For 6 films with (001) faces, the table gives the density of states near the Fermi level and work function obtained from revPBE calculations in Quantum ESPRESSO. Before these calculations, all structures were relaxed with PBEsol.

| crystal | crystal structure | film | DOS within 0.2 eV of the Fermi level (states/eV per atom) | work function (eV) |
|---|---|---|---|---|
| Ni(001) | fcc | 6.9 Å | 1.754 | 4.76 |
| TiSi2(001) | Cmcm | 8.9 Å | 0.344 | 4.37 |
| Au5Pd3Pt2(001) | – | 12 Å, Pt at the surface | 0.843 | 5.37 |
| VC(001) | rock salt | 18.5 Å | 0.544 | 4.08 |
| Y(001) | fcc | 5.0 Å | 2.782 | 2.69 |
| ReMo2(001) | Fmmm | 19.9 Å | 0.997 | 4.60 |

Across this set, the density of states near the Fermi level does not follow the work function in any clear way. The density of states near the Fermi level ranges from 0.344 states/eV per atom for TiSi2(001) to 2.782 states/eV per atom for Y(001).